Crystals that contain iodine compared by band gaps

PBE calculations in FLEUR MaX-R8.1 gave the band gaps listed here for 9 crystals that contain iodine. The crystal structures were relaxed beforehand with PBE+D3(BJ). The mean atomic mass is not a calculated result but follows from the formula.

| crystal | structure | band gap (eV) | mean atomic mass (u) |
|---|---|---|---|
| CdI2 | P3m1 | 2.22 | 122.07 |
| CdI2 | P-3m1 | 2.16 | 122.07 |
| NbSbI | P3m1 | 0.00 | 113.86 |
| Cs3HI2 | P4/mmm | 3.01 | 108.92 |
| NbAsI | P3m1 | 0.00 | 98.24 |
| Rb3HI2 | P4/mmm | 3.22 | 85.20 |
| BeIBr | Ima2 | 4.45 | 71.94 |
| K3HI2 | P4/mmm | 3.53 | 62.02 |
| Na3HI2 | P4/mmm | 3.73 | 53.96 |

In most pairs of crystals, the one with the larger band gap has the lower mean atomic mass. Compare CdI2 (P3m1) and NbAsI: the band gap is 2.22 eV against 0.00 eV, so larger for CdI2 (P3m1), but the mean atomic mass of CdI2 (P3m1), 122.07 u, is higher than the 98.24 u of NbAsI. Going down the group, the band gap falls throughout: Na3HI2 3.73 eV, K3HI2 3.53 eV, Rb3HI2 3.22 eV, Cs3HI2 3.01 eV.